For 15 crystals that contain sulfur, the effective hole mass and band gap were calculated with PBE+D3 using GPAW, and the results are given below. Before these calculations, the structures were relaxed with a different method, PBEsol. The column for mean atomic mass follows from the formula of each crystal and does not depend on the calculations.

| crystal | hole mass (mₑ) | band gap (eV) | mean atomic mass (u) |
|---|---|---|---|
| Zn3Hg3SeS5 (P3m1) | 0.181 | 0.450 | 86 |
| Cd4Te3S (Cm) | 0.182 | 0.467 | 108 |
| Zn6Te3SeS2 (P-4m2) | 0.231 | 1.015 | 77 |
| BeS2 (Cccm) | 0.242 | 1.100 | 24 |
| Cd4TeS3 (Cm) | 0.260 | 0.480 | 84 |
| Cd4SeS3 (Pm) | 0.301 | 0.981 | 78 |
| Cd4SeS3 (P3m1) | 0.311 | 0.803 | 78 |
| Zn3CdSeS3 (R3m) | 0.340 | 1.546 | 60 |
| CdS (wurtzite) | 0.350 | 1.224 | 72 |
| Zn2Cd2SeS3 (P3m1) | 0.375 | 0.767 | 66 |
| Zn4SeS3 (Pm) | 0.386 | 1.882 | 55 |
| Zn4SeS3 (P3m1) | 0.387 | 1.674 | 55 |
| Mg2ZnHgS4 (Cm) | 0.654 | 1.680 | 55 |
| NaInS2 (Pna2_1) | 0.764 | 2.188 | 50 |
| AlGaIn2S6 (P-6m2) | 0.892 | 0.355 | 52 |

Among these crystals, the effective hole mass is largest for AlGaIn2S6 (0.892 mₑ) and smallest for Zn3Hg3SeS5 (0.181 mₑ). Crystals with a larger effective hole mass mostly have a lower mean atomic mass. An exception is Zn2Cd2SeS3, whose effective hole mass of 0.375 mₑ is larger than that of BeS2 (0.242 mₑ), while its mean atomic mass, 66 u, is higher than that of BeS2, 24 u. On average, the effective hole mass is 0.224 mₑ for the 3 crystals that contain tellurium and 0.432 mₑ for the rest.